Calculated with MACE-MPA-0 in MACE: substitution energy, change in volume per atom and distance to the site's neighbours for 10 point defects in crystals that contain yttrium.

```
crystal    crystal structure                      defect  substitution energy (eV)  change in volume (%)  mean distance to neighbours (Å)
YSc2N3                 P-3m1   O-doped, cell of 24 atoms                    −3.389                 −0.69                           2.3754
Y2PCl3                P4/mmm   S-doped, cell of 24 atoms                    −1.384                 −1.24                           2.8355
GdYPt2Bi2                R3m  Lu-doped, cell of 24 atoms                     0.116                 −0.59                           2.8627
RbYSO                   Pmm2  Se-doped, cell of 32 atoms                     0.301                  0.93                           2.7426
YAlO3                   Imma  Sc-doped, cell of 40 atoms                     0.702                 −0.64                           2.1828
YPt5                  P6/mmm  Sc-doped, cell of 36 atoms                     1.081                 −0.47                           3.3276
YNi2Si2               I4/mmm  Ag-doped, cell of 25 atoms                     1.440                  2.11                           2.4912
Y3TaO7                  Cmcm  Sr-doped, cell of 44 atoms                     1.870                  1.61                           2.6363
Y4HfN5                  I4/m   P-doped, cell of 30 atoms                     2.099                  3.52                           2.5689
Y3ScO6                    R3  Cd-doped, cell of 30 atoms                     6.834                  0.36                           2.4150
```

- The highest substitution energy belongs to Cd-doped Y3ScO6 (6.834 eV), the lowest substitution energy to O-doped YSc2N3 (−3.389 eV).
- On the whole, change in volume per atom follows substitution energy: the higher the substitution energy, the larger the change in volume per atom, with exceptions.
- Compare Cd-doped Y3ScO6 and Ag-doped YNi2Si2. Cd-doped Y3ScO6 has a higher substitution energy (6.834 eV vs 1.440 eV), but its change in volume per atom is smaller: 0.36 % vs 2.11 %.
- The same holds for Sc-doped YPt5 and Se-doped RbYSO, with 1.081 eV and 0.301 eV for substitution energy, and −0.47 % and 0.93 % for change in volume per atom. So Sc-doped YPt5 combines the higher substitution energy with the smaller change in volume per atom.
- Substitution energy averages 2.427 eV over the 4 crystals that contain oxygen and −0.006 eV over the remaining ones.

Each defect is neutral, and its energy is for atoms exchanged with the pure elements.